### Net spin moment per atom and degree of spin polarisation near the Fermi level for a set of crystals that contain rhenium

Calculations with rSCAN in VASP were carried out for 6 crystals that contain rhenium, and the resulting net spin moment per atom and degree of spin polarisation near the Fermi level are collected in the table. Geometries were taken from a previous relaxation with rev-vdW-DF2. The mean atomic mass in the table is not a result of the calculations but follows directly from the formula.

| crystal | net moment per atom (μB) | mean atomic mass (u) | degree of spin polarisation (%) |
|---|---|---|---|
| ReMoS4 (P-6m2) | 0.16 | 68.4 | 78.38 |
| ReWS4 (P-6m2) | 0.16 | 83.0 | 82.59 |
| ReMoSe4 (P-6m2) | 0.17 | 99.7 | 80.68 |
| ReSnSe4 (P2/m) | 0.23 | 103.5 | 17.72 |
| ReWSe4 (P-6m2) | 0.17 | 114.3 | 88.02 |
| Re2Te3Se (P3m1) | 0.30 | 139.0 | 65.01 |

Net spin moment per atom and mean atomic mass follow each other loosely: the crystals with a larger net spin moment per atom are mostly those with a higher mean atomic mass. Exceptions exist, such as ReSnSe4 compared with ReWSe4. The net spin moment per atom of ReSnSe4 (0.23 μB) is larger than that of ReWSe4 (0.17 μB), but its mean atomic mass (103.5 u) is lower than 114.3 u.